## Table of maximum zone-centre phonon frequency without LO shift and bulk modulus for crystals of space group P4/nmm

The maximum zone-centre phonon frequency without LO shift and bulk modulus of 15 crystals of space group P4/nmm were obtained from r2SCAN calculations run in the unnamed plane-wave code, and the results are tabulated here.

| crystal | max. phonon at Γ, no LO shift (cm⁻¹) | bulk modulus (GPa) |
|---|---|---|
| BaAl2 | 291.55 | 26 |
| BaGa2 | 173.81 | 28 |
| BaIn2 | 130.78 | 31 |
| LiMgBi | 332.46 | 37 |
| LaZnSbSe | 184.54 | 40 |
| ZrGeTe | 241.40 | 41 |
| LaGaRu | 228.83 | 63 |
| LaRuC | 476.90 | 65 |
| YTiSn | 227.46 | 81 |
| ThSbS | 248.67 | 89 |
| KLaHfO4 | 763.32 | 97 |
| WO3 | 1054.84 | 165 |
| HfTaC2 | 618.38 | 290 |
| TaVN | 553.60 | 297 |
| TaNbC2 | 625.65 | 326 |

Where the bulk modulus was higher, the maximum zone-centre phonon frequency without LO shift was usually higher too. One counterexample was YTiSn, whose bulk modulus of 81 GPa was higher than that of LiMgBi, at 37 GPa. Its maximum zone-centre phonon frequency without LO shift, 227.46 cm⁻¹, was nevertheless lower than the 332.46 cm⁻¹ found for LiMgBi.

Averaged over the 3 crystals that contain barium, the maximum zone-centre phonon frequency without LO shift was 198.71 cm⁻¹. For the rest it was 463.00 cm⁻¹. The calculated maximum zone-centre phonon frequency without LO shift was highest for WO3 (1054.84 cm⁻¹) and lowest for BaIn2 (130.78 cm⁻¹).